I used PySCF with PBE to calculate the Fermi velocity and density of states near the Fermi level of 12 crystals that contain antimony, and the table lists the results. The geometry of each crystal comes from a prior relaxation with PBEsol.

| crystal | structure | mean Fermi velocity (×10⁵ m/s) | DOS within 0.2 eV of the Fermi level (states/eV per atom) |
|---|---|---|---|
| SbTe | P6_3/mmc | 5.2 | 0.704 |
| SbTe | rock salt | 13.6 | 0.643 |
| TaGe2Sb | R3m | 3.9 | 0.547 |
| CrSb | NiAs type | 5.0 | 0.525 |
| SbTe | NiAs type | 9.4 | 0.521 |
| CuSbSe2 | P3m1 | 4.0 | 0.492 |
| SiPbSb2 | R3m | 6.7 | 0.401 |
| InSb | Imm2 | 12.3 | 0.397 |
| GaInSbN | Pmm2 | 7.6 | 0.278 |
| BSbN2 | P3m1 | 4.8 | 0.225 |
| ScSb | rock salt | 6.9 | 0.179 |
| LaSb | rock salt | 6.1 | 0.158 |

The density of states near the Fermi level is highest for SbTe (P6_3/mmc) and lowest for LaSb, with values of 0.704 states/eV per atom and 0.158 states/eV per atom. No clear trend links the densities of states near the Fermi level in the table to the Fermi velocities. SiPbSb2 and InSb have nearly the same density of states near the Fermi level (0.401 states/eV per atom and 0.397 states/eV per atom), yet their Fermi velocities differ clearly: 6.7 ×10⁵ m/s against 12.3 ×10⁵ m/s.